**Bulk modulus and elastic constant C44 of crystals that contain lead**

This table gives bulk modulus and elastic constant C44 for 12 crystals that contain lead, all values calculated with PBEsol in VASP.

| crystal | structure | bulk modulus (GPa) | C44 (GPa) |
|---|---|---|---|
| TaAlPb2O6 | Fm-3m | 188 | 109.98 |
| SrHf2PbO6 | P4/mmm | 178 | 77.31 |
| HfSnPb2O6 | P4/mmm | 173 | 75.81 |
| ZrHfPb2O6 | R3m | 138 | 51.23 |
| PbBiO3 | cubic perovskite | 125 | 34.69 |
| Au2Pb | cubic Laves | 106 | 27.03 |
| LiAgPbN2 | P-4m2 | 85 | 28.82 |
| HgPbO2 | R-3m | 61 | 4.02 |
| ZnPb2Te2S | P-3m1 | 55 | 21.49 |
| SnPbTe2 | R-3m | 46 | 48.19 |
| NaPbSb | P4/nmm | 22 | 0.48 |
| Rb2PbCl6 | Fm-3m | 13 | 8.23 |

Crystals with a higher elastic constant C44 generally have a higher bulk modulus. SnPbTe2 departs from this: its elastic constant C44 is higher than that of Au2Pb (48.19 GPa against 27.03 GPa), yet its bulk modulus is lower (46 GPa against 106 GPa).